Crystals of three elements: volume per atom and formation energy

The following table contains the volume per atom and formation energy of 9 crystals of three elements. None of the values are measured. They were obtained from calculations with PBEsol in VASP.

```
crystal,volume per atom (Å³),formation energy (eV/atom)
Ni2Pt4Ge3 (Amm2),14.280,-0.3378
Zn5CdP4 (P-42m),18.671,0.0579
V3WSi2 (Fmm2),13.307,-0.4206
Mg10CdPb (P-62m),22.529,-0.0413
CuScO2 (R3m),12.368,-2.1181
Si3Sn2C (Cm),19.253,0.2923
Y4Sb2S3 (P-6m2),26.538,-1.5704
Hf4Tl2Sn (Cmmm),21.539,0.0014
K3MoBr6 (Fm-3m),34.845,-1.3111
```

Knowing the volume per atom of a crystal in this table does not allow a reliable guess at its formation energy. In this set, Si3Sn2C stands at the top in formation energy, with 0.2923 eV/atom, and CuScO2 at the bottom, with -2.1181 eV/atom.